### Maximum atomic spin moment, density and mean nearest-neighbour distance across crystals that contain copper

The table lists the maximum atomic spin moment, density and mean nearest-neighbour distance of 12 crystals that contain copper, calculated with PBEsol in Quantum ESPRESSO 7.5.

| crystal | max. spin moment of an atom (μB) | density (g/cm³) | mean nearest-neighbour distance (Å) |
|---|---|---|---|
| AlCuRu (Imma) | 0.43 | 8.4 | 2.459 |
| Co2NiCu (P3m1) | 1.71 | 9.4 | 2.422 |
| Cu2As2O7 (C2/m) | 0.52 | 4.7 | 1.749 |
| VCuO2 (P6_3/mmc) | 0.22 | 6.1 | 1.893 |
| Sr3Fe2CuO6 (P4/mmm) | 2.66 | 5.7 | 2.093 |
| CrCuTeSe (P3m1) | 2.93 | 7.2 | 2.630 |
| CoCu2PbSe4 (I-42m) | 1.57 | 6.6 | 2.372 |
| CoCu3 (Cmme) | 1.77 | 9.3 | 2.413 |
| Co3Ni3Cu2 (P-4m2) | 1.76 | 9.4 | 2.459 |
| CaTi4Cu3O12 (Im-3) | 0.54 | 5.1 | 1.981 |
| CoCu2 (fluorite) | 1.53 | 7.8 | 2.345 |
| Cu2Ru (antifluorite) | 1.20 | 8.5 | 2.442 |

Crystals with a larger mean nearest-neighbour distance mostly have a higher density as well. Not all crystals follow this. CrCuTeSe has a larger mean nearest-neighbour distance than Co2NiCu (2.630 Å against 2.422 Å) but a lower density (7.2 g/cm³ against 9.4 g/cm³). Likewise, AlCuRu has a larger mean nearest-neighbour distance than CoCu3 (2.459 Å against 2.413 Å), yet its density is lower, at 8.4 g/cm³ against 9.3 g/cm³.